**Work function and density of states near the Fermi level across films that contain silicon**

For 7 films that contain silicon, we calculated the work function and density of states near the Fermi level. The calculations used LDA and were carried out in SIESTA. The atomic positions and cells come from an earlier relaxation with PBEsol.

```
crystal,crystal structure,film,work function (eV),DOS within 0.2 eV of the Fermi level (states/eV per atom)
Pt2Si(10-10),P-62m,5.6 Å,5.272,0.393
NiPdSi(11-20),P3m1,5.9 Å,4.843,0.549
Ni2Pd3PtSi3(010),Amm2,15.8 Å,4.805,0.286
MnCoSi(010),Pnma,5.4 Å,4.701,0.808
CoNiSi4(100),Pmmn,3.8 Å,4.686,0.440
WMoSi3Ge(010),Amm2,4.6 Å,4.559,0.669
TiCoSi(010),Pnma,3.7 Å,4.386,0.876
```

As a rule, the density of states near the Fermi level is lower where the work function is larger. Pt2Si(10-10) and Ni2Pd3PtSi3(010) break the pattern. The work function of Pt2Si(10-10), 5.272 eV, is larger than the 4.805 eV of Ni2Pd3PtSi3(010). Even so, its density of states near the Fermi level is higher: 0.393 states/eV per atom against 0.286 states/eV per atom.